Computed values of effective hole mass, band gap and effective electron mass, crystals that contain germanium

The table below lists 7 crystals that contain germanium with their effective hole mass, band gap and effective electron mass. All values were calculated with LDA in CP2K. The crystal structures had been relaxed with r2SCAN+rVV10 before these calculations. Band gaps calculated with LDA are usually smaller than measured ones.

```
crystal,structure,hole mass (mₑ),band gap (eV),electron mass (mₑ)
CdGePb2O4,I4mm,2.107,0.666,2.104
Ga2Ge2O5,P-3m1,1.032,0.550,0.976
MgCdGe2O4,P4mm,1.305,1.019,0.497
Y2Ge2O5,P-3m1,1.559,0.476,0.397
GeO,Cmce,1.008,1.686,0.380
GeSn3O4,Cm,0.832,1.272,0.326
GeBiSb3Te7,P3m1,0.082,0.301,0.108
```

In most cases, the crystal with the larger effective electron mass also has the larger effective hole mass. Ga2Ge2O5 and Y2Ge2O5 go against this tendency. With an effective electron mass of 0.976 mₑ, Ga2Ge2O5 is above Y2Ge2O5 (0.397 mₑ), while the effective hole mass of Ga2Ge2O5, 1.032 mₑ, is smaller than that of Y2Ge2O5, 1.559 mₑ. Looking at the effective hole mass column, the values range from 0.082 mₑ for GeBiSb3Te7 up to 2.107 mₑ for CdGePb2O4.